### Table of surface energy and mean nearest-neighbour distance for films with (110) faces

The 16 films with (110) faces below are listed with their surface energy and mean nearest-neighbour distance, computed by MACE-MPA-0 in MACE 0.3.16.

| crystal | crystal structure | film | surface energy (J/m²) | mean nearest-neighbour distance (Å) |
|---|---|---|---|---|
| CoNiW2(110) | Pmmm | 6.4 Å | 2.50 | 2.61 |
| CaB6(110) | Pm-3m | 8.8 Å | 2.47 | 1.87 |
| ZrSi(110) | Cmcm | 14.0 Å | 2.19 | 2.57 |
| ZrTiC2(110) | P4/mmm | 9.1 Å | 2.01 | 2.18 |
| TiAl2Co2(110) | I4mm | 7.9 Å | 1.85 | 2.42 |
| Al2NiRh(110) | P4/mmm | 6.2 Å | 1.63 | 2.50 |
| CoSi2(110) | fluorite | 7.5 Å | 1.60 | 2.30 |
| CoNiCu2(110) | Pmmm | 8.1 Å | 1.58 | 2.43 |
| HfCo(110) | CsCl type | 4.4 Å | 1.56 | 2.50 |
| HfTi3(110) | P4/mmm | 8.5 Å | 1.44 | 2.73 |
| Cd2Sn3O8(110) | C2/m | 10.9 Å | 0.93 | 2.08 |
| Al2CuAg(110) | P4mm | 8.0 Å | 0.92 | 2.64 |
| AlP(110) | zinc blende | 15.5 Å | 0.85 | 2.35 |
| TaNO(110) | C2/m | 3.7 Å | 0.84 | 1.93 |
| Ni2SiGe(110) | Pmm2 | 9.1 Å | 0.80 | 2.36 |
| NiPdSiGe(110) | Pmm2 | 4.6 Å | 0.70 | 2.48 |

Within this set, the surface energy gives no useful indication of the mean nearest-neighbour distance. The surface energy is highest for CoNiW2(110) and lowest for NiPdSiGe(110), at 2.50 J/m² and 0.70 J/m² respectively.